Minimum direct gap and mean nearest-neighbour distance of films with (110) faces

The table below lists the minimum direct gap and mean nearest-neighbour distance of 9 films with (110) faces, all calculated with r2SCAN+D3(BJ)-ATM in the unnamed code.

```
crystal        crystal structure                    film  minimum direct gap (eV)  mean nearest-neighbour distance (Å)
HfSiO4(110)             I4_1/amd                   7.0 Å                     4.88                                1.714
SnO2(110)                   Pbcn                  11.0 Å                     1.80                                2.013
AlCuSe2(110)               I-42d                  10.0 Å                     1.73                                2.356
Sc3InN4(110)              P4/mmm                   6.8 Å                     1.60                                2.208
Rb2Se(110)          antifluorite                  23.0 Å                     2.08                                3.426
K2NaAlF6(110)              Fm-3m                  11.5 Å                     6.43                                2.021
YSc4AlN6(110)                  –  9 Å, Al at the surface                     0.68                                2.113
ThCl4(110)              I4_1/amd                  17.9 Å                     4.11                                2.702
Sc4InN5(110)              I4/mmm                   6.8 Å                     1.37                                2.204
```

The minimum direct gap does not follow the mean nearest-neighbour distance in any obvious direction for this set. The mean nearest-neighbour distance spans from 1.714 Å for HfSiO4(110) to 3.426 Å for Rb2Se(110).